We calculate the Young's modulus, elastic constant C11 and Poisson's ratio of 10 crystals that contain potassium with PBEsol in VASP, and the table below gives the results.

```
crystal                    Young's modulus (GPa)  C11 (GPa)  Poisson's ratio
KCoF3 (cubic perovskite)                   85.13     129.84           0.3326
K3P (Fm-3m)                                21.59      21.05           0.2889
KMnF3 (cubic perovskite)                   75.07     123.84           0.3223
K2S (antifluorite)                         25.77      36.00           0.2854
KNaSe (P4/nmm)                             27.99      35.19           0.2763
KTaSe3 (cubic perovskite)                  89.59     151.29           0.2954
KLiTa2O6 (R3)                              68.57     187.88           0.2908
Rb4KNaAu2O2 (P4/mmm)                       29.20      42.33           0.2560
KNa2 (P6_3/mmc)                             7.86      10.50           0.2816
Rb2KNb3O9 (P3m1)                          103.97     220.47           0.3484
```

Rb2KNb3O9 has the highest elastic constant C11 in the table, 220.47 GPa, and KNa2 has the lowest elastic constant C11, 10.50 GPa. Crystals with a higher Young's modulus mostly have a higher elastic constant C11 as well. KCoF3 and KLiTa2O6 go against this tendency. The Young's modulus of KCoF3 is higher (85.13 GPa against 68.57 GPa), yet its elastic constant C11 is lower (129.84 GPa against 187.88 GPa). We split the table into the 3 crystals that contain sodium and the others. The mean elastic constant C11 is 29.34 GPa for the first group and 124.34 GPa for the second.